Calculated volume per atom and band gap of crystals that contain cadmium

We consider 9 crystals that contain cadmium. For each of them, volume per atom and band gap were calculated with PBEsol, using the unnamed plane-wave code.

| crystal | volume per atom (Å³) | band gap (eV) |
|---|---|---|
| CdZnS2 (Pmn2_1) | 21.783 | 1.422 |
| Zn3CdS4 (Amm2) | 21.584 | 1.764 |
| ZnCd3Se4 (R-3m) | 21.263 | 0.000 |
| AlCdIr4B4 (C2/m) | 11.678 | 0.000 |
| ZnCd3As8 (C222) | 23.594 | 0.274 |
| Ga2CdS4 (I-4) | 22.183 | 2.159 |
| CdHg3O4 (Pm-3m) | 13.839 | 0.000 |
| MgCd2O3 (P3m1) | 14.652 | 0.229 |
| Ba2CdAs2 (Cmc2_1) | 31.428 | 0.452 |

Compare any two crystals in the table. In most cases, the one with the larger volume per atom also has the larger band gap. An exception to the trend: ZnCd3As8 has a larger volume per atom than Zn3CdS4 (23.594 Å³ against 21.584 Å³), but a smaller band gap (0.274 eV against 1.764 eV). We find the same kind of exception for Ba2CdAs2 and Ga2CdS4. Here Ba2CdAs2 has the larger volume per atom, 31.428 Å³ compared with 22.183 Å³. Its band gap should then follow the tendency. Instead, the band gap of Ba2CdAs2 is smaller, at 0.452 eV compared with 2.159 eV for Ga2CdS4.